This table holds work function, mean nearest-neighbour distance and surface energy for 7 films with (010) faces that contain gold, all calculated in VASP at the PBEsol level.

```
crystal          crystal structure    film  work function (eV)  mean nearest-neighbour distance (Å)  surface energy (J/m²)
LaAu(010)                     Cmcm   5.7 Å                2.63                               3.0347                  0.789
Mn3AuPd2(010)                 Cmmm  18.1 Å                4.43                               2.6823                  1.762
In3AuSn(010)                    Cm   5.2 Å                4.23                               2.9480                  0.597
Al5Cu4Au(010)                   Cm   6.2 Å                4.78                               2.4924                  1.363
AgAu2(010)                    Immm  10.2 Å                4.91                               2.8445                  1.159
In4AuPdSb4(010)               C222  11.8 Å                4.23                               2.8015                  0.412
Ca3Au(010)                    Pnma   9.7 Å                2.69                               2.9849                  0.550
```

Mean nearest-neighbour distance and work function tend to move in opposite directions: where mean nearest-neighbour distance is larger, work function is usually smaller. AgAu2(010) and Mn3AuPd2(010) break the pattern. Mean nearest-neighbour distance: 2.8445 Å for AgAu2(010), 2.6823 Å for Mn3AuPd2(010). Work function: 4.91 eV for AgAu2(010), 4.43 eV for Mn3AuPd2(010), so the work function of AgAu2(010) is larger. Work function is largest for AgAu2(010), at 4.91 eV, and smallest for LaAu(010), at 2.63 eV.